Below you'll find 6 crystals that contain indium with their effective hole mass and band gap. These are calculated values. The method was WC, run in Quantum ESPRESSO. The crystal structures had been relaxed beforehand with PBE, a different method from the one used here.

| crystal | structure | hole mass (mₑ) | band gap (eV) |
|---|---|---|---|
| CrInO3 | R3c | 3.09 | 0.7 |
| In2CdS4 | spinel | 0.98 | 0.9 |
| YInN2 | P4/nmm | 0.71 | 0.6 |
| AlInBN3 | P3m1 | 0.53 | 0.8 |
| ScInN2 | P4/nmm | 0.49 | 0.5 |
| AlIn2AsP2 | P3m1 | 0.11 | 0.4 |

For effective hole mass, CrInO3 is at the top with 3.09 mₑ. AlIn2AsP2 is at the bottom with 0.11 mₑ. Crystals with a larger effective hole mass mostly have a larger band gap as well. It is a tendency, not a strict rule. CrInO3 is one case that doesn't fit. Its effective hole mass of 3.09 mₑ is larger than the 0.98 mₑ of In2CdS4. Its band gap of 0.7 eV is smaller than the 0.9 eV of In2CdS4.